Listed below are the Young's modulus and Poisson's ratio of 11 crystals that contain aluminium. All values were calculated with PET-OMat-S using UPET.

| crystal | structure | Young's modulus (GPa) | Poisson's ratio |
|---|---|---|---|
| AlPtMo6 | Pm-3 | 232.64 | 0.3210 |
| TiAl6Mo | C2/m | 213.82 | 0.2050 |
| Al5Ru3Mo3 | Cm | 188.61 | 0.3069 |
| Al2GaP2N | Imm2 | 144.03 | 0.2593 |
| Al3BAsP3 | Pmm2 | 128.49 | 0.2611 |
| Al2Cu2Pt | C2/m | 128.15 | 0.3543 |
| Zn2CrAl3S8 | R-3m | 107.78 | 0.2914 |
| Al2InP3 | P3m1 | 102.06 | 0.2690 |
| Al8AgAu4Pt3 | P1 | 100.26 | 0.3486 |
| Al4Ga2Sb3P3 | Pm | 84.20 | 0.2589 |
| Al3InBi3As | Cm | 54.98 | 0.2825 |

The highest Poisson's ratio in the table is found for Al2Cu2Pt (0.3543), the lowest for TiAl6Mo (0.2050). Sorting by the Poisson's ratio does not bring the Young's modulus into any recognisable order.